Calculated mean nearest-neighbour distance and density of crystals that contain gold

We calculate the mean nearest-neighbour distance and density of 10 crystals that contain gold with PBE in Quantum ESPRESSO 7.5, and the table below gives the results. Unlike the other columns, the mean atomic mass follows directly from the formula. Because PBE usually gives slightly larger volumes than measured, its densities are slightly too low.

| crystal | mean nearest-neighbour distance (Å) | mean atomic mass (u) | density (g/cm³) |
|---|---|---|---|
| ScAuSe2 (I4_1/amd) | 2.7281 | 99.97 | 7.30 |
| Zn3Cu5Au4 (P321) | 2.6760 | 108.48 | 12.24 |
| K5AuCS (R3m) | 2.7728 | 54.57 | 2.38 |
| AlAuMo2O8 (P2) | 1.8819 | 45.32 | 6.58 |
| Au2Si (cubic Laves) | 2.9013 | 140.67 | 12.00 |
| Au2S3 (Fdd2) | 2.3713 | 98.02 | 7.54 |
| AuHO (Fddd) | 1.8869 | 71.33 | 10.22 |
| Mn2CuAuAs2 (P-4m2) | 2.5774 | 86.71 | 8.82 |
| Hf2In3Au3 (P-4m2) | 3.0298 | 161.54 | 13.22 |
| AuSn (NiAs type) | 2.8738 | 157.84 | 10.96 |

The mean nearest-neighbour distance ranges from 1.8819 Å for AlAuMo2O8 to 3.0298 Å for Hf2In3Au3. In most cases, a higher mean atomic mass goes with a larger mean nearest-neighbour distance. Au2S3 and K5AuCS go against this tendency: Au2S3 has the higher mean atomic mass (98.02 u against 54.57 u), yet its mean nearest-neighbour distance is smaller, 2.3713 Å against 2.7728 Å.